For 18 crystals that contain arsenic I computed the minimum optical phonon frequency, Young's modulus and longitudinal speed of sound with PET-MAD-S 1.6 in UPET 0.3.1, and the results are collected in the table below.

| crystal | structure | min. optical phonon at Γ (cm⁻¹) | Young's modulus (GPa) | longitudinal speed of sound (km/s) |
|---|---|---|---|---|
| Al4Ga2AsN5 | Cm | 108.56 | 251.88 | 8.2 |
| Al2GaIn3As3N3 | Cm | 80.09 | 111.98 | 5.2 |
| Ga7As3P4 | R3 | 87.31 | 111.27 | 5.3 |
| Zn2Si2SbAsP2 | P1 | 81.51 | 110.86 | 5.5 |
| AlGa2As2P | P3m1 | 59.06 | 105.79 | 5.4 |
| Ga4SbAsP2 | Cm | 60.50 | 100.85 | 4.9 |
| ZnSiAsP | R3m | 78.65 | 98.77 | 5.5 |
| Al2AsP | P2_1/m | 54.19 | 98.68 | 6.5 |
| Ga3SbAsP | Imm2 | 68.02 | 98.43 | 4.8 |
| Al5SbAs3P | Cm | 69.55 | 96.53 | 5.7 |
| InBBiAs | R3m | 55.19 | 90.44 | 3.9 |
| AlIn2AsP2 | Cm | 65.51 | 86.88 | 5.0 |
| Ga2SbAs | R3m | 55.45 | 85.60 | 4.3 |
| CaZn2AsP | P2/m | -44.16 | 67.39 | 4.7 |
| In5As4P | R3m | 30.97 | 64.65 | 4.1 |
| Ba2Li2AsP | Pmm2 | 62.07 | 58.42 | 4.1 |
| In2SbAs | R3m | 38.70 | 56.07 | 3.7 |
| NaHgAsS3 | Cc | 34.60 | 32.65 | 3.0 |

Of all the entries, Al4Ga2AsN5 shows the highest Young's modulus (251.88 GPa) and NaHgAsS3 the lowest (32.65 GPa). Crystals with a higher longitudinal speed of sound tend to have a higher Young's modulus as well, though the trend is not strict.

One pair that goes against the trend is Al2AsP and Al2GaIn3As3N3. The longitudinal speed of sound is 6.5 km/s for Al2AsP and 5.2 km/s for Al2GaIn3As3N3, while the Young's modulus is 98.68 GPa and 111.98 GPa, so the Young's modulus of Al2AsP is lower despite its higher longitudinal speed of sound. Likewise, the longitudinal speed of sound of Al5SbAs3P is higher than that of Ga7As3P4 (5.7 km/s compared with 5.3 km/s), although its Young's modulus (96.53 GPa) is lower than the 111.27 GPa found for Ga7As3P4. Splitting the table, the 7 crystals that contain gallium come to a mean Young's modulus of 123.69 GPa, and the others to 78.30 GPa.

As for the phonon table, the negative frequencies are imaginary ones written with a minus sign. Their presence means this form of the structure is not stable.